## Comparing net spin moment per atom, work function and density of states near the Fermi level across films that contain arsenic

I calculated the net spin moment per atom, work function and density of states near the Fermi level of 9 films that contain arsenic with PBEsol. The program used was the unnamed code. The results are collected in the table.

```
crystal           crystal structure                     film  net moment per atom (μB)  work function (eV)  DOS within 0.2 eV of the Fermi level (states/eV per atom)
ThCo2As2(100)                P4/nmm                    6.2 Å                       0.1                3.98                                                      0.946
Fe2BiAs3(100)                     –  10 Å, Bi at the surface                       0.2                4.15                                                      0.654
LaMnAs(100)                  P4/nmm                    8.0 Å                       0.5                2.72                                                      0.900
Ba3Mn6As2P4(101)                  –  11 Å, As at the surface                       0.7                4.08                                                      0.710
VMn2CrAs4(010)                    –   12 Å, V at the surface                       0.8                3.67                                                      0.879
Mn2CrFeAs4(010)                   –  12 Å, Fe at the surface                       0.9                3.95                                                      0.710
KMnCoAs2(100)                 I-4m2                    3.8 Å                       0.9                4.28                                                      0.504
MnGaFeAs(001)                  P2_1                    4.7 Å                       1.2                4.52                                                      0.567
VCr2As2I2(001)                 C2/m                    6.1 Å                       1.3                4.16                                                      0.441
```

Crystals with a larger work function tend to have a lower density of states near the Fermi level. This is a general trend and not a strict rule. Comparing ThCo2As2(100) and VMn2CrAs4(010) shows an exception. The work function is larger for ThCo2As2(100) (3.98 eV) than for VMn2CrAs4(010) (3.67 eV). The density of states near the Fermi level, however, is higher for ThCo2As2(100) (0.946 states/eV per atom) than for VMn2CrAs4(010) (0.879 states/eV per atom). In work function, ThCo2As2(100) and Mn2CrFeAs4(010) are very close, at 3.98 eV and 3.95 eV. In density of states near the Fermi level, they are far apart, at 0.946 states/eV per atom and 0.710 states/eV per atom. Among these crystals, the density of states near the Fermi level is highest for ThCo2As2(100), with 0.946 states/eV per atom. It is lowest for VCr2As2I2(001), with 0.441 states/eV per atom.